The table below lists 8 crystals of space group I4_1/a together with their formation energy, density and minimum direct gap, all of which were calculated with PBEsol in the unnamed code.

| crystal | formation energy (eV/atom) | density (g/cm³) | minimum direct gap (eV) |
|---|---|---|---|
| HfTiO4 | -3.3294 | 7.6 | 3.391 |
| YNbO4 | -3.2454 | 5.6 | 4.032 |
| ScNbO4 | -3.1286 | 5.2 | 3.621 |
| LuBiO4 | -2.0498 | 9.9 | 0.650 |
| BiVO4 | -2.0160 | 7.1 | 2.162 |
| WPbO4 | -1.9450 | 8.5 | 3.281 |
| WPbS4 | -0.3887 | 5.9 | 0.894 |
| WPbSe4 | -0.1735 | 7.0 | 0.542 |

As a tendency, the crystals whose minimum direct gap is larger show a lower formation energy, even if a few do not fit. Compare WPbO4 with LuBiO4: WPbO4 has the larger minimum direct gap, 3.281 eV against 0.650 eV, while its formation energy of -1.9450 eV/atom is higher than the -2.0498 eV/atom of LuBiO4. The two ends of the table in minimum direct gap are YNbO4, with 4.032 eV, and WPbSe4, with 0.542 eV, the former having the largest minimum direct gap and the latter the smallest minimum direct gap. Along WPbO4 3.281 eV, WPbS4 0.894 eV, WPbSe4 0.542 eV, where only one element changes down its group, the minimum direct gap decreases from each crystal to the next.